We calculated the minimum direct gap and ionisation energy of 6 films that contain gallium at the RPBE+D3 level with GPAW 26.7.0. The values are listed in the table below. All calculations used structures that had been relaxed beforehand with PBEsol.

```json
[
  {"crystal": "Ga2O3(0001)", "crystal structure": "R-3c", "film": "4.5 Å", "minimum direct gap (eV)": 2.483, "ionisation energy (eV)": 6.1},
  {"crystal": "GaP(11-20)", "crystal structure": "wurtzite", "film": "15.3 Å", "minimum direct gap (eV)": 1.808, "ionisation energy (eV)": 5.2},
  {"crystal": "GaIn2Sb3(11-20)", "crystal structure": "P3m1", "film": "4.5 Å", "minimum direct gap (eV)": 1.433, "ionisation energy (eV)": 4.5},
  {"crystal": "GaInAsN(11-20)", "crystal structure": "P3m1", "film": "7.5 Å", "minimum direct gap (eV)": 0.668, "ionisation energy (eV)": 5.0},
  {"crystal": "GaAlAs2(11-20)", "crystal structure": "R3m", "film": "4.0 Å", "minimum direct gap (eV)": 2.023, "ionisation energy (eV)": 5.2},
  {"crystal": "GaInSbN(11-20)", "crystal structure": "P3m1", "film": "7.7 Å", "minimum direct gap (eV)": 0.383, "ionisation energy (eV)": 4.3}
]
```

The minimum direct gap ranges from 0.383 eV for GaInSbN(11-20) to 2.483 eV for Ga2O3(0001). In most cases, a crystal whose ionisation energy is higher also has a minimum direct gap that is larger. GaInAsN(11-20) and GaIn2Sb3(11-20) provide a counterexample. The ionisation energy of GaInAsN(11-20) is higher (5.0 eV against 4.5 eV), but the minimum direct gap of GaInAsN(11-20) is smaller (0.668 eV against 1.433 eV). Taking the 3 entries that contain indium separately, we obtain a mean minimum direct gap of 0.828 eV, against 2.105 eV for the rest of the table.